# Comparison of crystals of space group Pm that contain sulfur by volume per atom and lattice parameter b

For 11 crystals of space group Pm that contain sulfur, the table gives the volume per atom and lattice parameter b. These are calculated values, obtained with PBE+D3(BJ) in GPAW. Keep in mind that the mean atomic mass is simply worked out from the formula and is not an output of the calculations. Not every crystal here has been made, and these calculations cannot tell which ones can be. Some exist only on paper.

```
crystal        volume per atom (Å³)  b (Å)  mean atomic mass (u)
SnSeS                        23.971   3.75                 76.58
NbSn3Se4S4                   23.957   3.63                 74.43
Sn2SeS3                      23.202   3.71                 68.76
ZrTiSe2S2                    21.107   3.56                 60.19
MoSnSe2S2                    20.986   3.43                 72.79
NbMo3Te3Se2S3                20.671   3.27                 84.81
Nb3SnSe2S6                   20.423   3.42                 62.31
Nb2SeS3                      19.169   3.33                 60.16
TaNbW2SeS7                   18.338   3.24                 78.74
ReMoSe2S2                    18.197   3.16                 84.04
Re2Mo2Se3S5                  17.832   3.15                 80.13
```

By and large, the volume per atom and the lattice parameter b rise together here: where the volume per atom is larger, the lattice parameter b is usually larger too. Compare NbSn3Se4S4 with Sn2SeS3. The volume per atom is 23.957 Å³ for NbSn3Se4S4 and 23.202 Å³ for Sn2SeS3, so NbSn3Se4S4 has the larger volume per atom. Even so, its lattice parameter b is smaller: 3.63 Å against 3.71 Å. Of all entries, SnSeS has the largest volume per atom (23.971 Å³) and Re2Mo2Se3S5 has the smallest volume per atom (17.832 Å³).